Calculated values of the maximum atomic spin moment, maximum gap near the Fermi level and change in volume per atom for 7 point defects in crystals that contain aluminium are collected in the table. The calculations used PBEsol in VASP 6.6.1.

```
crystal    crystal structure                                            defect  max. spin moment of an atom (μB)  max. gap near the Fermi level (eV)  change in volume (%)
ScAlGa2O6                 R3                        Cd-doped, cell of 40 atoms                              0.10                                3.52                 2.652
AlGaO3                   R-3                        Zn-doped, cell of 40 atoms                              0.10                                3.84                 0.484
LiAlO2                  R-3m  7.69% Cd, +1% biaxial strain in the (0001) plane                              0.13                                5.18                 0.952
AlAgS2                 I-42d                        Sb-doped, cell of 32 atoms                              0.22                                0.80                 2.303
TaNbAl2O8                 Cm                                           4.17% P                              0.28                                1.51                 1.583
NbAlO4                  C2/m                        Hf-doped, cell of 36 atoms                              0.38                                3.43                 0.973
MgAlInO4                 R3m                        Au-doped, cell of 28 atoms                              0.46                                0.35                 2.700
```

Looking at the change in volume per atom column, the largest value belongs to Au-doped MgAlInO4 (2.700 %) and the smallest to Zn-doped AlGaO3 (0.484 %). On the whole, the maximum gap near the Fermi level is smaller where the change in volume per atom is larger. Cd-doped ScAlGa2O6 goes against this tendency. Its change in volume per atom is larger than that of TaNbAl2O8 with 4.17% P (2.652 % against 1.583 %), yet its maximum gap near the Fermi level, 3.52 eV, is larger than the 1.51 eV of TaNbAl2O8 with 4.17% P. The change in volume per atom of Cd-doped ScAlGa2O6 (2.652 %) is close to that of Au-doped MgAlInO4 (2.700 %). Their maximum gap near the Fermi level, however, differs clearly: 3.52 eV for Cd-doped ScAlGa2O6, 0.35 eV for Au-doped MgAlInO4.